## Calculated effective electron mass and elastic constant C12 of crystals that contain indium

Calculations with r2SCAN+rVV10 in the unnamed code were carried out for 9 crystals that contain indium. The table gives the resulting effective electron mass and elastic constant C12.

| crystal | electron mass (mₑ) | C12 (GPa) |
|---|---|---|
| ScAlIn2O6 (P-6m2) | 0.3 | 171.9 |
| ScInO3 (R-3) | 0.5 | 164.3 |
| YAlInN3 (P3m1) | 0.5 | 150.8 |
| AlGa2In2P5 (I-4m2) | 0.4 | 32.5 |
| Ga2In3P5 (I-4m2) | 0.1 | 31.5 |
| GaInS2 (P6_3mc) | 0.2 | 29.9 |
| GaIn3Se3S (P3m1) | 0.1 | 26.1 |
| GaInSe2 (P6_3mc) | 0.1 | 24.9 |
| InSe (P6_3/mmc) | 0.1 | 23.7 |

Of the crystals in the table, ScAlIn2O6 has the highest elastic constant C12 (171.9 GPa) and InSe the lowest (23.7 GPa). On the whole, the effective electron mass is larger where the elastic constant C12 is higher, though the tendency is not strict. ScAlIn2O6 and YAlInN3 run against this tendency. ScAlIn2O6 has the higher elastic constant C12 of the two (171.9 GPa against 150.8 GPa), yet its effective electron mass is smaller (0.3 mₑ against 0.5 mₑ). The mean elastic constant C12 is 29.0 GPa among the 5 crystals that contain gallium and 127.7 GPa among those that do not.